For 8 crystals that contain germanium, the volume per atom and maximum atomic spin moment given below were obtained from PBE calculations performed with VASP. The mean atomic mass listed in the table follows from the composition and requires no calculation.

| crystal | mean atomic mass (u) | volume per atom (Å³) | max. spin moment of an atom (μB) |
|---|---|---|---|
| GaNi4Ge3 (Pmc2_1) | 65 | 13.65 | 0.00 |
| Mn3Ni9Ge4 (P4/mmm) | 61 | 11.92 | 3.29 |
| NaCo3Ge2 (P6/mmm) | 58 | 14.58 | 0.74 |
| Fe3Mo3GeSn (Pm) | 81 | 14.81 | 2.27 |
| V2Rh3Ge (P6_3/mmc) | 81 | 14.69 | 0.00 |
| VRhGe (P2_1/m) | 75 | 14.69 | 1.43 |
| Ta6Co16Si6Ge (Fm-3m) | 78 | 12.07 | 0.00 |
| SrNi3Ge2 (P6_3/mmc) | 68 | 16.88 | 0.00 |

Within this set, the maximum atomic spin moment does not vary in any consistent way with the mean atomic mass.